# Table of Drude plasma energy and bulk modulus for crystals that contain tantalum

The Drude plasma energy and bulk modulus given below were computed for 14 crystals that contain tantalum at the PBE level, with VASP 6.6.1 used for all runs.

```
crystal  structure  Drude plasma energy (eV)  bulk modulus (GPa)
TaNb        P4/nmm                       8.1               184.7
TaMo     CsCl type                       7.9               230.3
TiTaMo2    Heusler                       7.7               199.6
TiTaCN      P4/mmm                       7.5               299.5
TaWMo2     Heusler                       7.3               257.4
HfTa2C3     I4/mmm                       6.7               296.4
TaNbRu2     P4/mmm                       5.6               235.3
TaAlWMo      F-43m                       5.3               212.1
TaAlCo2     P4/mmm                       5.1               200.0
TaCo2Ru     P4/mmm                       5.1               255.8
TaNbGe        P3m1                       4.4               155.9
TaNi2Ru     P4/mmm                       4.1               237.1
TaN          P-62m                       3.2               307.1
TaAs         P-62m                       2.5               136.8
```

The values of bulk modulus show no clear dependence on Drude plasma energy here. In terms of Drude plasma energy, TaNb comes out on top with 8.1 eV, and TaAs at the bottom with 2.5 eV.